## Crystals that contain oxygen: effective electron mass, effective hole mass and band gap

For 6 crystals that contain oxygen, the table gives the effective electron mass, effective hole mass and band gap that CP2K yields at the optB88-vdW level. A relaxation with PBE precedes these calculations and fixes the structures. The mean atomic mass does not come from the calculations but follows from the formula.

```
crystal             mean atomic mass (u)  electron mass (mₑ)  hole mass (mₑ)  band gap (eV)
HfO2 (P2_1/c)                      70.16               1.476            2.22          4.070
ScTaO4 (P2_1/c)                    48.32               1.441            1.95          3.731
Al2GaInO6 (R3)                     33.45               0.301            1.81          2.882
Sr3Ti2O7 (I4/mmm)                  39.22               0.632            1.42          1.907
Ba2TiSnO6 (P4/mmm)                 53.72               0.373            1.13          1.991
MgZn5O6 (P31m)                     37.27               0.185            0.57          1.119
```

Where the effective hole mass is larger, the band gap is usually larger too. One exception involves Sr3Ti2O7 and Ba2TiSnO6. The effective hole mass of Sr3Ti2O7 is larger (1.42 mₑ against 1.13 mₑ), but its band gap is smaller (1.907 eV against 1.991 eV). Of all entries, HfO2 has the largest effective hole mass, at 2.22 mₑ, and MgZn5O6 has the smallest, at 0.57 mₑ.